For 11 films with (10-10) faces, the work function and density of states near the Fermi level were calculated in GPAW 26.7.0 at the r2SCAN level and are listed in the table. All calculations start from structures relaxed with PBE.

```
crystal           crystal structure                     film  work function (eV)  DOS within 0.2 eV of the Fermi level (states/eV per atom)
HfTi2C3(10-10)                P-3m1                    5.5 Å                4.27                                                        0.7
Ta2N(10-10)               CdI2 type                    8.1 Å                4.09                                                        0.6
Nb2C(10-10)                       –  11 Å, Nb at the surface                3.28                                                        0.6
AuSn(10-10)               NiAs type                    7.6 Å                4.33                                                        0.5
WN(10-10)                         –    8 Å, W at the surface                4.36                                                        0.5
Na3In2Hg4(10-10)                  –  14 Å, In at the surface                4.00                                                        0.5
Mn3Bi2As(10-10)                   –  11 Å, As at the surface                4.58                                                        0.4
ZnPtSn2(10-10)                P-3m1                   15.2 Å                4.41                                                        0.4
MoC(10-10)                        –   10 Å, C at the surface                4.43                                                        0.4
HfTa2C3(10-10)                P-3m1                   11.1 Å                4.52                                                        0.3
Pd3Te4I2(10-10)                   –   11 Å, I at the surface                5.32                                                        0.3
```

There is a general tendency for the density of states near the Fermi level to be lower in crystals where the work function is larger. The tendency does not hold for HfTi2C3(10-10) and Na3In2Hg4(10-10). With a work function of 4.27 eV against 4.00 eV, HfTi2C3(10-10) still has a density of states near the Fermi level of 0.7 states/eV per atom, which is higher than the 0.5 states/eV per atom of Na3In2Hg4(10-10). The largest work function in the table belongs to Pd3Te4I2(10-10) (5.32 eV), the smallest to Nb2C(10-10) (3.28 eV).